Calculated Fermi velocity and net spin moment per atom for crystals of the CdI2 type

We ran LDA calculations in GPAW 26.7.0 for 8 crystals of the CdI2 type, and the table shows the resulting Fermi velocity and net spin moment per atom. Structure relaxation was done in an earlier step, using PBEsol.

| crystal | mean Fermi velocity (×10⁵ m/s) | net moment per atom (μB) |
|---|---|---|
| Fe2Ni | 2.45 | 1.737 |
| Ni2Pd | 2.50 | 0.523 |
| MnFe2 | 2.94 | 0.001 |
| Co2Cu | 3.27 | 1.025 |
| Co2Ni | 3.28 | 1.252 |
| Co2Ru | 3.28 | 0.772 |
| Co2Pd | 3.76 | 1.215 |
| Co2Pt | 4.02 | 1.202 |

The Fermi velocity does not follow the net spin moment per atom in any obvious pattern within this set. In the series Co2Ni 1.252 μB, Co2Pd 1.215 μB, Co2Pt 1.202 μB, only one element changes, moving down its group, and the net spin moment per atom falls at each step. The largest net spin moment per atom in this set belongs to Fe2Ni (1.737 μB). The smallest belongs to MnFe2 (0.001 μB).